# Calculated outward shift of the neighbours and maximum shift of a host atom for point defects in crystals that contain phosphorus

This log entry collects the outward shift of the neighbours and maximum shift of a host atom of 14 point defects in crystals that contain phosphorus, calculated at the PET-OMat-S level in UPET 0.3.1.

| crystal | crystal structure | defect | mean outward shift of neighbours (Å) | max. shift of a host atom (Å) |
|---|---|---|---|---|
| AlGaInP3 | P3m1 | Ga-on-P antisite (next to 1 Al and 3 Ga), cell of 24 atoms | 0.10 | 0.1 |
| Al2Ga3InAs4P2 | P1 | P-on-As antisite (site 4 of 8), cell of 24 atoms | −0.07 | 0.1 |
| Al2InBP4 | Cm | Al-on-B antisite, cell of 32 atoms | 0.25 | 0.3 |
| B5AsP2N2 | Cm | P-on-B antisite (site 3 of 5), cell of 40 atoms | 0.25 | 0.5 |
| GaInP2 | R3m | P-on-In antisite, cell of 28 atoms | −0.13 | 0.3 |
| BP | zinc blende | B vacancy, cell of 53 atoms | 0.01 | 0.0 |
| OsP2 | Pnnm | P-on-Os antisite, cell of 24 atoms | 0.07 | 0.1 |
| In4PN3 | P-43m | In-on-P antisite, cell of 32 atoms | 0.21 | 0.2 |
| Al3As2P | P3m1 | P vacancy, +1.2% biaxial strain in the (0001) plane, cell of 23 atoms | −0.10 | 0.4 |
| TaWMoP3 | P3m1 | W-on-Ta antisite, cell of 24 atoms | −0.02 | 0.0 |
| Ga2PN | P3m1 | P vacancy (site 2 of 3), cell of 35 atoms | −0.15 | 0.3 |
| In3AsP2 | Imm2 | As-on-P antisite, cell of 30 atoms | 0.07 | 0.1 |
| GaInAsP | P3m1 | In-on-As antisite (next to 1 Ga and 3 In), cell of 32 atoms | 0.13 | 0.2 |
| Ga7Sb2As4P | R3m | As-on-Ga antisite (site 5 of 7), cell of 42 atoms | 0.11 | 0.1 |

Averaged over the 3 crystals that contain boron, the outward shift of the neighbours is 0.17 Å. The remaining crystals average 0.02 Å. For this set, maximum shift of a host atom shows no obvious dependence on outward shift of the neighbours.